This table holds calculated minimum direct gaps for 13 crystals that contain oxygen. The method was PBEsol, run in GPAW 26.7.0. The structures were relaxed beforehand with PBE. One column is different: the mean atomic mass is taken from the formula, not from the calculations.

| crystal | minimum direct gap (eV) | mean atomic mass (u) |
|---|---|---|
| AlGaO3 (Cm) | 3.039 | 29 |
| TeO2 (P4_32_12) | 2.800 | 53 |
| SiGeSn2O8 (Pm) | 0.921 | 39 |
| BaTiO3 (cubic perovskite) | 1.852 | 47 |
| ScAlO3 (I4/mcm) | 2.751 | 24 |
| Mg2SnO4 (Pbam) | 2.661 | 33 |
| Ca2Ta2O7 (Fd-3m) | 2.294 | 50 |
| LaNbO4 (P2/c) | 3.531 | 49 |
| RbLiNb2O6 (R3) | 3.963 | 37 |
| KTaO3 (Cmcm) | 3.928 | 54 |
| Ba2YTaO6 (Fm-3m) | 3.331 | 64 |
| Ba2PbO4 (I4/mmm) | 1.526 | 78 |
| MgNb2O6 (Cmmm) | 2.237 | 34 |

Of all the crystals here, RbLiNb2O6 has the largest minimum direct gap: 3.963 eV. At the other end sits SiGeSn2O8, with 0.921 eV. The mean atomic mass says little about the minimum direct gap here. The two do not follow each other in any clear way.